# Computed change in volume per atom and density of states near the Fermi level for point defects in crystals that contain niobium

This table gives calculated change in volume per atom and density of states near the Fermi level for 13 point defects in crystals that contain niobium. The calculations used PBE and were run in the unnamed code.

```
crystal,crystal structure,defect,change in volume (%),DOS within 0.4 eV of the Fermi level (states/eV per atom)
Ta3Nb2C5,R-3m,16.7% Hf,1.07,0.33
NbAs2,I4/mmm,20% Ti,-0.54,0.50
TaNbP2,Imm2,6.25% As,0.63,0.24
TaNb6C7,R-3m,5.56% Bi,2.15,0.34
TaNb3C3,R3m,"Mo-doped, +1.5% biaxial strain in the (0001) plane, cell of 28 atoms",-0.55,0.38
Ti5Nb,P6/mmm,"Hf-doped, cell of 36 atoms",0.92,1.32
Nb2CN,R-3m,7.14% Ti,-0.84,0.34
NbVN2,Pmm2,"Ni-doped, cell of 32 atoms",0.40,0.29
TaNb3AsP3,Cm,"O-doped, cell of 24 atoms",-2.17,0.27
Ta2NbN3,P-6,25% Bi,5.42,0.25
TiNbCo4,F-43m,"Ni-doped, cell of 24 atoms",0.13,1.51
Ta3NbO8,P4/mmm,"In-doped, cell of 48 atoms",11.90,0.37
NbSi6C7,R3m,4.17% P,-0.31,0.17
```

There is no obvious link between the change in volume per atom and the density of states near the Fermi level here. The range of change in volume per atom runs from −2.17 % for O-doped TaNb3AsP3 up to 11.90 % for In-doped Ta3NbO8.